### Values of mean nearest-neighbour distance, refractive index and static permittivity for a set of crystals of space group Pnma

Each row of the table is one of 11 crystals of space group Pnma. The mean nearest-neighbour distance, refractive index and static permittivity are given for each. The calculations used PBEsol and were run in the unnamed code.

| crystal | mean nearest-neighbour distance (Å) | long-wavelength refractive index | static relative permittivity |
|---|---|---|---|
| Bi2S3 | 2.678 | 3.9 | 67.20 |
| LaYSe3 | 2.820 | 2.9 | 21.45 |
| MgH2 | 1.990 | 2.4 | 23.10 |
| YTa3O9 | 1.989 | 2.4 | 39.02 |
| ThO2 | 2.325 | 2.3 | 35.72 |
| La3NbO7 | 2.147 | 2.2 | 31.85 |
| BaI2 | 3.467 | 2.1 | 11.81 |
| BaBr2 | 3.237 | 2.0 | 10.90 |
| PbF2 | 2.424 | 1.9 | 37.66 |
| CaCl2 | 2.797 | 1.9 | 13.67 |
| BaF2 | 2.606 | 1.6 | 12.16 |

Which crystal has the largest mean nearest-neighbour distance? It is BaI2, at 3.467 Å. The smallest belongs to YTa3O9, at 1.989 Å. Now compare mean nearest-neighbour distance and static permittivity. Crystals with a larger mean nearest-neighbour distance mostly have a lower static permittivity. This is a tendency, not a strict rule. The trend does not hold for every pair. Compare Bi2S3 with MgH2. The mean nearest-neighbour distance of Bi2S3 is 2.678 Å, that of MgH2 is 1.990 Å. But the static permittivity of Bi2S3 is higher, at 67.20 against 23.10.